### Films with (111) faces: work function, surface energy and mean nearest-neighbour distance

The table below lists the work function, surface energy and mean nearest-neighbour distance of 10 films with (111) faces, all calculated with PBEsol in Quantum ESPRESSO.

```
crystal	crystal structure	film	work function (eV)	surface energy (J/m²)	mean nearest-neighbour distance (Å)
Cr(111)	bcc	6.5 Å	4.331	4.01	2.30
FeCo3(111)	Cu3Au type	4.0 Å	5.011	2.55	2.39
Co(111)	fcc	10.0 Å	5.204	2.50	2.42
FeNi3(111)	Cu3Au type	6.0 Å	5.180	2.40	2.44
Ge(111)	Pm-3m	4.6 Å	3.716	0.79	2.55
Cu3Pd(111)	Cu3Au type	10.6 Å	5.014	1.64	2.56
Cu3Pt(111)	Cu3Au type	10.6 Å	5.182	1.74	2.57
TiPt3(111)	Cu3Au type	13.5 Å	5.327	1.99	2.66
LiAu3(111)	Cu3Au type	4.6 Å	4.898	0.93	2.79
Al(111)	fcc	20.9 Å	4.110	0.94	2.84
```

Al(111) tops the list for mean nearest-neighbour distance with 2.84 Å, while Cr(111) comes last with 2.30 Å. Where the surface energy is higher, the mean nearest-neighbour distance is mostly smaller. The tendency has exceptions, among them TiPt3(111) and Ge(111). Although the surface energy of TiPt3(111) is higher, at 1.99 J/m² against 0.79 J/m², its mean nearest-neighbour distance is larger: 2.66 Å against 2.55 Å.